Crystals that contain sulfur: formation energy and band gap

Here are the calculated formation energy and band gap of 9 crystals that contain sulfur. Method: LDA, run in Quantum ESPRESSO. Measured band gaps are usually larger than those from LDA.

```
crystal,structure,formation energy (eV/atom),band gap (eV)
WS,WC type,-0.120,0.000
ZnCdHg2Te2S2,P3m1,-0.303,0.000
Na4SeSO8,F222,-1.865,3.841
Sc3PbS4,Pm-3m,-1.553,0.000
HfPbS3,Pnma,-1.286,1.021
Cd4Se3S,Cm,-0.560,0.518
Zn6SeS5,P3m1,-0.850,1.610
Cd4PbSeS4,I-4m2,-0.557,0.946
Hf2TeSO2,P2_1,-2.524,1.727
```

The highest formation energy is found for WS (−0.120 eV/atom), the lowest formation energy for Hf2TeSO2 (−2.524 eV/atom). In most cases, the crystal with the larger band gap has the lower formation energy. Not all crystals follow this. Cd4PbSeS4 has a larger band gap than Sc3PbS4, 0.946 eV against 0.000 eV. Its formation energy, −0.557 eV/atom, is still higher than the −1.553 eV/atom of Sc3PbS4. Crystals that contain cadmium (3 of them) average −0.473 eV/atom in formation energy, the rest −1.366 eV/atom.